# Crystals that contain molybdenum: basal-plane phonon-limited resistivity at 300 K and density

For 7 crystals that contain molybdenum, basal-plane phonon-limited resistivity at 300 K and density were calculated with PBEsol using the unnamed plane-wave code. The results are tabulated below.

```
crystal,basal-plane phonon-limited resistivity at 300 K (μΩ cm),density (g/cm³)
NbWMo2 (P4/mmm),3.94,12.26
TiMo7 (P4/mmm),6.44,9.78
WMo3N4 (P-6m2),11.19,11.11
VMoC (P3m1),12.29,7.70
MoB2 (R-3m),12.78,7.23
CoCu2Mo (P4mm),17.69,9.72
Ti2Mo3 (R-3m),29.76,8.31
```

The highest density is found for NbWMo2 and the lowest density for MoB2, at 12.26 g/cm³ and 7.23 g/cm³. Where the basal-plane phonon-limited resistivity at 300 K is higher, the density is mostly lower.

One exception is CoCu2Mo compared with VMoC: its basal-plane phonon-limited resistivity at 300 K is higher (17.69 μΩ cm against 12.29 μΩ cm), but its density is higher (9.72 g/cm³ against 7.70 g/cm³). A further deviation concerns Ti2Mo3 and MoB2. Although Ti2Mo3 has the higher basal-plane phonon-limited resistivity at 300 K (29.76 μΩ cm, compared with 12.78 μΩ cm for MoB2), its density is higher, at 8.31 g/cm³ compared with 7.23 g/cm³ for MoB2.